For this exercise we take 11 films that contain gold and tabulate their mean nearest-neighbour distance, density of states near the Fermi level and surface energy. Every value was calculated with PBEsol, using GPAW.

| crystal | crystal structure | film | mean nearest-neighbour distance (Å) | DOS within 0.2 eV of the Fermi level (states/eV per atom) | surface energy (J/m²) |
|---|---|---|---|---|---|
| AuSn2(001) | I4/mmm | 19.4 Å | 2.98 | 0.38 | 0.36 |
| Li2AuP(0001) | P6_3/mmc | 15.5 Å | 2.51 | 0.08 | 0.44 |
| Ga2Au(111) | antifluorite | 3.5 Å | 2.56 | 0.38 | 0.70 |
| AuSn(11-20) | NiAs type | 6.5 Å | 2.80 | 0.71 | 0.83 |
| MgAu(110) | CsCl type | 20.8 Å | 2.81 | 0.30 | 0.96 |
| GaCoAgAu(110) | P4mm | 8.2 Å | 2.51 | 0.78 | 1.31 |
| BeAu(001) | P2_13 | 9.3 Å | 2.39 | 0.26 | 1.33 |
| LaAl3Au(100) | I4mm | 8.7 Å | 2.69 | 0.65 | 1.39 |
| ScAuGe(10-10) | P6_3mc | 14.9 Å | 2.66 | 0.41 | 1.65 |
| AuPt(110) | P4/mmm | 11.9 Å | 2.78 | 0.92 | 1.69 |
| ScAu2(100) | I4/mmm | 8.8 Å | 2.79 | 0.54 | 1.80 |

The density of states near the Fermi level does not follow the mean nearest-neighbour distance in any obvious way here.